Summary of band gap, volume per atom and Poisson's ratio in crystals of two elements

The table lists the band gap, volume per atom and Poisson's ratio of 15 crystals of two elements, calculated with r2SCAN+D4 in VASP 6.6.1. The mean atomic mass column is taken from the formulas rather than computed.

| crystal | structure | band gap (eV) | mean atomic mass (u) | volume per atom (Å³) | Poisson's ratio |
|---|---|---|---|---|---|
| MgCl2 | CdI2 type | 6.5 | 32 | 22.17 | 0.2446 |
| BN | zinc blende | 5.0 | 12 | 5.86 | 0.1181 |
| MgI2 | R-3m | 3.9 | 93 | 34.87 | 0.2514 |
| BeTe | zinc blende | 2.3 | 68 | 22.42 | 0.2148 |
| GaN | zinc blende | 2.2 | 42 | 11.32 | 0.2637 |
| As2Se3 | C2/m | 0.8 | 77 | 24.25 | 0.2048 |
| Bi2Te3 | R-3m | 0.7 | 160 | 35.29 | 0.2401 |
| Bi2Se3 | R-3m | 0.7 | 131 | 29.20 | 0.2454 |
| Se3S | Im-3m | 0.0 | 67 | 20.71 | 0.4350 |
| LaBi | rock salt | 0.0 | 174 | 36.60 | 0.2561 |
| InN | zinc blende | 0.0 | 64 | 15.54 | 0.3276 |
| Ga2Au | antifluorite | 0.0 | 112 | 18.66 | 0.4563 |
| BiSe | P-3m1 | 0.0 | 144 | 30.15 | 0.2796 |
| Al2Au | antifluorite | 0.0 | 84 | 17.88 | 0.3335 |
| CaCd | CsCl type | 0.0 | 76 | 27.52 | 0.2478 |

As the Poisson's ratio rises, the band gap mostly drops, though not in every case. Despite a Poisson's ratio of 0.2514, higher than the 0.2401 of Bi2Te3, MgI2 has a band gap of 3.9 eV, which is larger than the 0.7 eV of Bi2Te3. A further case is MgCl2 against As2Se3. With 0.2446, MgCl2 has the higher Poisson's ratio (against 0.2048), but its band gap is larger, at 6.5 eV compared with 0.8 eV. For MgI2 and CaCd, the Poisson's ratio barely differs (0.2514, 0.2478), while the band gap does (3.9 eV, 0.0 eV).